The table covers 10 crystals that contain nitrogen. Each row gives density, effective electron mass and volume per atom as calculated with HSE06, using VASP.

| crystal | density (g/cm³) | electron mass (mₑ) | volume per atom (Å³) |
|---|---|---|---|
| Sc6AsN5 (P31m) | 3.621 | 1.0 | 15.8 |
| SiSn5N8 (Pm) | 5.711 | 0.2 | 15.2 |
| Ge3N4 (P6_3/m) | 5.304 | 0.3 | 12.3 |
| Si3Sn3N8 (C2) | 5.469 | 0.3 | 12.0 |
| SiGe5N8 (Pm) | 5.009 | 0.3 | 11.9 |
| Si5SnN8 (Pm) | 3.914 | 0.5 | 11.2 |
| ZnSiN2 (Pna2_1) | 4.893 | 0.3 | 10.3 |
| ScBN2 (R3m) | 3.490 | 1.4 | 10.0 |
| ZnSiN2 (R-3m) | 5.931 | 0.4 | 8.5 |
| AlN (rock salt) | 4.157 | 0.4 | 8.2 |

The effective electron mass is largest for ScBN2, at 1.4 mₑ, and smallest for SiSn5N8, at 0.2 mₑ. On the whole, the effective electron mass falls as the density rises: where the density is higher, the effective electron mass tends to be smaller. Against this tendency, ZnSiN2 (R-3m) has a higher density than Ge3N4 (5.931 g/cm³ against 5.304 g/cm³) and yet a larger effective electron mass (0.4 mₑ against 0.3 mₑ). The mean effective electron mass is 0.3 mₑ among the crystals that contain silicon (there are 6) and 0.8 mₑ among the others.